Data brief: elastic constant C11, shear modulus, minimum optical phonon frequency and bulk modulus of crystals that contain mercury

Using UPET 0.3.1, PET-OMat-S calculations were carried out for 15 crystals that contain mercury. The table holds their calculated elastic constant C11, shear modulus, minimum optical phonon frequency and bulk modulus.

| crystal | structure | C11 (GPa) | shear modulus (GPa) | min. optical phonon at Γ (cm⁻¹) | bulk modulus (GPa) |
|---|---|---|---|---|---|
| Hg4Te2SeS | P4/mmm | 75.76 | 18.11 | -45.4 | 50.5 |
| Mg2Hg2SeS3 | P3m1 | 73.62 | 16.90 | 16.0 | 49.6 |
| Mg5Hg3Se4S4 | R3m | 72.66 | 15.72 | 16.2 | 47.4 |
| Zn3Hg5SeS7 | P3m1 | 72.81 | 19.28 | 17.3 | 52.5 |
| HgTe | P3_221 | 20.63 | 8.27 | 18.9 | 11.8 |
| ZnHgSe2 | P-4m2 | 77.71 | 19.30 | 18.9 | 47.7 |
| Hg5TeSe4 | I-4m2 | 64.02 | 14.43 | 19.9 | 38.8 |
| Hg5Se3S2 | I-4m2 | 68.66 | 15.13 | 21.1 | 42.8 |
| Zn3Hg3SeS5 | P3m1 | 81.62 | 22.35 | 22.1 | 55.0 |
| Mg3Hg3As2P | P-6 | 70.37 | 8.62 | 31.8 | 50.8 |
| Mg3HgS4 | P3m1 | 79.74 | 18.31 | 35.3 | 53.6 |
| GdAgHgPt | F-43m | 82.89 | 5.99 | 50.4 | 81.0 |
| HgAsSe2 | R-3m | 82.80 | 11.87 | 52.1 | 52.5 |
| HgSiPN | P3m1 | 134.05 | 32.39 | 64.1 | 87.1 |
| LuVHg | I4mm | 87.45 | 24.03 | 88.3 | 73.0 |

HgSiPN had the highest bulk modulus, at 87.1 GPa, and HgTe the lowest, at 11.8 GPa. Crystals with a higher elastic constant C11 mostly had a higher bulk modulus as well. Against this, ZnHgSe2 had a higher elastic constant C11 than Zn3Hg5SeS7 (77.71 GPa and 72.81 GPa), while its bulk modulus was lower (47.7 GPa and 52.5 GPa). For the 3 entries that contain tellurium, the mean bulk modulus came to 33.7 GPa. For the others it came to 57.8 GPa. A negative frequency in the table marked an imaginary phonon mode and meant that the structure, as computed, was not stable.